Summary of elastic constant C13 and elastic constant C44 for crystals of three elements

Listed here are 16 crystals of three elements with their elastic constant C13 and elastic constant C44, all calculated at the PET-OMat-S level using UPET 0.3.1.

| crystal | structure | C13 (GPa) | C44 (GPa) |
|---|---|---|---|
| Na3CuI4 | R-3m | 13 | 1.3 |
| SmBiTe | P4/nmm | 22 | 21.1 |
| Si3GePb2 | P-6m2 | 25 | 13.1 |
| CsCu4As3 | P4/mmm | 28 | 19.9 |
| Si5Ge2Sn5 | P3m1 | 42 | 20.3 |
| Ga3SbP2 | I-4m2 | 44 | 47.1 |
| YCoGe5 | P4/mmm | 58 | 18.7 |
| ZrTiSi | P4/nmm | 78 | 67.4 |
| YGaPt | P-62m | 94 | 51.5 |
| Fe3Co2Pt3 | P-4m2 | 96 | 91.4 |
| GaFe2Co | P4/mmm | 112 | 93.2 |
| MgAuPd2 | P4_2/mmc | 115 | 76.8 |
| PtW2Si5 | P4/mmm | 147 | 25.8 |
| Al3RuW | I4mm | 150 | 117.1 |
| Ni3PdPt4 | P4mm | 180 | 96.9 |
| VRuO3 | R3c | 185 | 105.5 |

VRuO3 has the highest elastic constant C13 in the table (185 GPa), and Na3CuI4 the lowest elastic constant C13 (13 GPa). On the whole, the elastic constant C44 is higher where the elastic constant C13 is higher.

One exception is YCoGe5, whose elastic constant C13 of 58 GPa is higher than the 22 GPa of SmBiTe, whilst its elastic constant C44, 18.7 GPa, is lower than 21.1 GPa. Of the crystals listed, 4 contain platinum. Their mean elastic constant C13 is 129 GPa, compared with 73 GPa for the rest.